**Change in volume per atom, gap between filled and empty levels and distance to the site's neighbours calculated for oxygen-doped crystals that contain fluorine**

The following table gives change in volume per atom, gap between filled and empty levels and distance to the site's neighbours for 9 oxygen-doped crystals that contain fluorine. The values were obtained with PBEsol, as implemented in the unnamed code.

| crystal | crystal structure | defect | change in volume (%) | gap between filled and empty levels (eV) | mean distance to neighbours (Å) |
|---|---|---|---|---|---|
| HfTiN2F2 | Pm | O-doped, cell of 24 atoms | -0.9 | 0.000 | 2.0786 |
| CaF2 | fluorite | O-doped, cell of 48 atoms | 0.3 | 0.000 | 2.3673 |
| PbClF | Pmmn | O-doped, −2% biaxial strain in the (100) plane, cell of 24 atoms | -0.4 | 0.000 | 2.3925 |
| NiF2 | rutile | O-doped, −0.8% biaxial strain in the (001) plane, cell of 24 atoms | -0.7 | 0.154 | 1.8526 |
| KHF2 | I4/mcm | O-doped, cell of 32 atoms | 0.6 | 0.605 | 1.0765 |
| CsAs4F13 | I-4 | O-doped, cell of 36 atoms | 5.6 | 0.789 | 1.6585 |
| CsHClF | Ima2 | O-doped, cell of 32 atoms | -1.2 | 1.123 | 1.0292 |
| MgF2 | rutile | O-doped, cell of 24 atoms | 0.8 | 1.214 | 2.0369 |
| PH4F | P6_3mc | O-doped, cell of 36 atoms | 0.9 | 1.524 | 0.9807 |

As a tendency, the gap between filled and empty levels is smaller for the crystals with a larger distance to the site's neighbours. The tendency fails for O-doped MgF2 and O-doped KHF2. Although O-doped MgF2 has the larger distance to the site's neighbours, 2.0369 Å against 1.0765 Å, its gap between filled and empty levels of 1.214 eV is larger than the 0.605 eV of O-doped KHF2. A mean gap between filled and empty levels of 1.084 eV is found for the 3 crystals that contain hydrogen, against 0.359 eV for the remaining ones.